**Elastic constant C13, Poisson's ratio and lattice parameter a of crystals of space group R3 that contain oxygen**

Listed below are 18 crystals of space group R3 that contain oxygen together with their elastic constant C13, Poisson's ratio and lattice parameter a, as obtained from calculations with SevenNet-0 in SevenNet.

```
crystal     C13 (GPa)  Poisson's ratio  a (Å)
ScAl2RuO6         116            0.323   5.09
V3AlO6            136            0.394   5.08
NaNb2AgO6          70            0.370   5.60
LuAl2GaO6          99            0.299   5.06
AlInGeSnO6         87            0.351   5.24
LiSn2BiO6          64            0.284   5.63
AlInO3             64            0.280   5.31
FeRuBi2O6          58            0.355   5.72
Ni3SeO6            92            0.304   5.07
CaZn5O6            86            0.368   5.87
CsKHfH6O6          29            0.369   7.16
Cd2SiGeO6          85            0.360   5.07
GaIn2BiO6          82            0.333   5.57
LaScAlBiO6         68            0.339   5.79
LuYSc2O6           63            0.276   5.64
NiSnBi2O6          45            0.301   5.74
KNaBi2O6           22            0.306   5.75
GaBi3O6            53            0.395   5.92
```

In general, the elastic constant C13 is lower where the lattice parameter a is larger. The trend does not hold for all pairs. The lattice parameter a of CaZn5O6 is larger than that of LiSn2BiO6 (5.87 Å against 5.63 Å), but its elastic constant C13 is higher (86 GPa against 64 GPa).

The 6 crystals that contain aluminium have a mean lattice parameter a of 5.26 Å, compared with 5.73 Å for the remaining ones. A similar lattice parameter a does not imply a similar elastic constant C13. For V3AlO6 and Cd2SiGeO6, the lattice parameter a is 5.08 Å and 5.07 Å, respectively, while the elastic constant C13 is 136 GPa and 85 GPa.